The table below gives the surface energy and mean nearest-neighbour distance for 8 films that contain lithium, all of them calculated with PET-MAD-S 1.6 in UPET.

```
crystal       crystal structure    film  surface energy (J/m²)  mean nearest-neighbour distance (Å)
LiBi(110)                P4/mmm  16.5 Å                   0.36                               3.1227
LiAl3(100)               I4/mmm  10.1 Å                   0.99                               2.7797
LiAg2Sn(110)            Heusler   6.9 Å                   0.70                               2.7399
LiCdAs(110)        half-Heusler   6.7 Å                   0.62                               2.6612
LiMgAs(100)              P4/nmm  11.8 Å                   0.85                               2.5541
Li2GaPt(110)              F-43m   4.2 Å                   0.85                               2.5233
LiAgF4(001)              P2_1/c  12.1 Å                   0.24                               1.8955
LiC(010)                   Immm   7.2 Å                   0.97                               1.7303
```

The mean nearest-neighbour distances and surface energies in the table do not vary together in any evident manner. At 0.99 J/m², the surface energy of LiAl3(100) is the highest in the table. The lowest surface energy, 0.24 J/m², belongs to LiAgF4(001).